### Minimum direct gap and formation energy in a set of crystals that contain gallium

The following table contains calculated values: the minimum direct gap and formation energy of 16 crystals that contain gallium, obtained with HSE06 in VASP.

<table>
<tr><th>crystal</th><th>minimum direct gap (eV)</th><th>formation energy (eV/atom)</th></tr>
<tr><td>GaHgSbTe (R3m)</td><td>0.2</td><td>-0.25</td></tr>
<tr><td>AlGaSe2 (I4/mcm)</td><td>0.7</td><td>-0.71</td></tr>
<tr><td>Ga4CdSb4Se (R3m)</td><td>0.8</td><td>-0.34</td></tr>
<tr><td>Ga3InAs4 (P-43m)</td><td>0.9</td><td>-0.43</td></tr>
<tr><td>GaBAsP (R3m)</td><td>2.0</td><td>-0.19</td></tr>
<tr><td>AlGaAg2S4 (I-42m)</td><td>2.2</td><td>-0.73</td></tr>
<tr><td>GaAuS2 (R-3m)</td><td>2.5</td><td>-0.47</td></tr>
<tr><td>GaCuS2 (R-3m)</td><td>2.5</td><td>-0.50</td></tr>
<tr><td>Li2AlGaTe4 (Pc)</td><td>2.7</td><td>-0.81</td></tr>
<tr><td>AlGaAg2S4 (I-4)</td><td>2.7</td><td>-0.76</td></tr>
<tr><td>Li3AlGa2O6 (Cm)</td><td>2.8</td><td>-2.15</td></tr>
<tr><td>AlGaTeS2 (Pmm2)</td><td>3.3</td><td>-0.84</td></tr>
<tr><td>Ga2O3 (Pbcn)</td><td>4.5</td><td>-1.90</td></tr>
<tr><td>GaBN2 (P3m1)</td><td>4.9</td><td>-0.52</td></tr>
<tr><td>GaAsO3 (R3m)</td><td>5.2</td><td>-1.53</td></tr>
<tr><td>GaHO2 (Pnma)</td><td>5.5</td><td>-1.66</td></tr>
</table>

GaBAsP shows the highest formation energy in the table (-0.19 eV/atom), while the lowest belongs to Li3AlGa2O6 (-2.15 eV/atom). On the whole, the crystals with the larger minimum direct gap are those with the lower formation energy. Not every pair follows this pattern. For GaBN2 the minimum direct gap is 4.9 eV and for Li2AlGaTe4 it is 2.7 eV, so GaBN2 has the larger minimum direct gap, yet the formation energy of GaBN2, -0.52 eV/atom, is higher than the -0.81 eV/atom of Li2AlGaTe4. Averaged over the 4 crystals that contain oxygen, the formation energy is -1.81 eV/atom. For the remaining crystals the mean is -0.55 eV/atom.

Calculations of this kind do not show whether all of these crystals can be made, and some of them exist only on paper.